This data set contains 10 point defects in crystals that contain nitrogen. For each, Quantum ESPRESSO with PBEsol provides the calculated maximum atomic spin moment and maximum gap near the Fermi level. We take the crystal structures from relaxations carried out with PBE.

```
crystal   crystal structure                                                                  defect  max. spin moment of an atom (μB)  max. gap near the Fermi level (eV)
AlN                wurtzite                                               C-doped, cell of 36 atoms                               0.3                               3.184
Si5GeN8                  Pm                                               C-doped, cell of 28 atoms                               0.4                               2.132
Ge2SiN4                  Cc                              Ge vacancy (site 2 of 2), cell of 27 atoms                               0.5                               1.571
Si3N4                 I-43d                                             N vacancy, cell of 27 atoms                               0.0                               1.784
Sc4AlN5                C2/m                              Sc vacancy (site 1 of 2), cell of 29 atoms                               0.1                               0.609
Si2N2O               Cmc2_1                                               B-doped, cell of 30 atoms                               0.2                               4.730
V3Sb3N8                  R3                                              Ge-doped, cell of 28 atoms                               0.1                               0.978
Si3Ge3N8                 R3                                               C-doped, cell of 28 atoms                               0.4                               1.200
Y3InN4                 R-3m  In vacancy, +1.2% biaxial strain in the (0001) plane, cell of 31 atoms                               0.1                               1.082
Na3BN2               P2_1/c                                              Hg-doped, cell of 24 atoms                               0.4                               0.950
```

The maximum atomic spin moment and the maximum gap near the Fermi level show no clear relation in this table. The 3 crystals that contain germanium have a mean maximum atomic spin moment of 0.4 μB. The others average 0.2 μB.